### Table of crystals of space group P-6m2 with c-axis Drude plasma energy and density

Here we collect c-axis Drude plasma energy and density of 7 crystals of space group P-6m2, each value calculated with PBEsol using VASP.

| crystal | c-axis Drude plasma energy (eV) | density (g/cm³) |
|---|---|---|
| ZrTi | 2.37 | 5.910 |
| TiTa2CN2 | 3.10 | 11.806 |
| Fe2CoNi | 4.48 | 9.004 |
| Ni2SnBi | 4.67 | 10.431 |
| TaW2CN2 | 4.74 | 15.764 |
| FeNiIr2 | 4.86 | 16.614 |
| Ag2AuBi | 6.58 | 12.633 |

The table shows the c-axis Drude plasma energy mostly following the density: higher density, higher c-axis Drude plasma energy. TiTa2CN2 and Fe2CoNi do not fit the tendency. With the higher density (11.806 g/cm³ against 9.004 g/cm³), TiTa2CN2 still has the lower c-axis Drude plasma energy (3.10 eV against 4.48 eV). FeNiIr2 has the highest density in the table, at 16.614 g/cm³, and ZrTi the lowest, at 5.910 g/cm³.